For 10 crystals of space group P3m1, the table gives the minimum direct gaps. These are calculated values, obtained with TPSS in VASP. Before these calculations, all structures had been relaxed with PBE+D3(BJ). Only the mean atomic mass is not a calculated result. It is obtained from the chemical formula.

| crystal | mean atomic mass (u) | minimum direct gap (eV) |
|---|---|---|
| In4Se3S | 91.03 | 0.536 |
| Sn2Se3S | 84.40 | 0.984 |
| Ga4Se3S | 68.48 | 1.061 |
| ZrSeS | 67.42 | 1.286 |
| Hf2Se3S | 104.33 | 1.302 |
| SnSeS | 76.58 | 1.322 |
| WMoSe2S2 | 83.64 | 1.450 |
| ScGaS3 | 42.17 | 1.457 |
| AlB3PN3 | 16.55 | 1.688 |
| Al4Se3S | 47.11 | 2.562 |

- Of all the crystals listed, Al4Se3S has the largest minimum direct gap (2.562 eV) and In4Se3S the smallest (0.536 eV).
- As a rule, the mean atomic mass is lower where the minimum direct gap is larger, with some exceptions.
- Compare WMoSe2S2 and ZrSeS. The minimum direct gap is larger for WMoSe2S2 (1.450 eV against 1.286 eV), but the mean atomic mass of WMoSe2S2 is higher (83.64 u against 67.42 u), contrary to the trend.
- A second exception is Hf2Se3S against Sn2Se3S: Hf2Se3S has the larger minimum direct gap (1.302 eV against 0.984 eV), yet its mean atomic mass of 104.33 u is higher than the 84.40 u of Sn2Se3S.
- With almost equal minimum direct gap (1.450 eV for WMoSe2S2, 1.457 eV for ScGaS3), these two still differ clearly in mean atomic mass: 83.64 u against 42.17 u.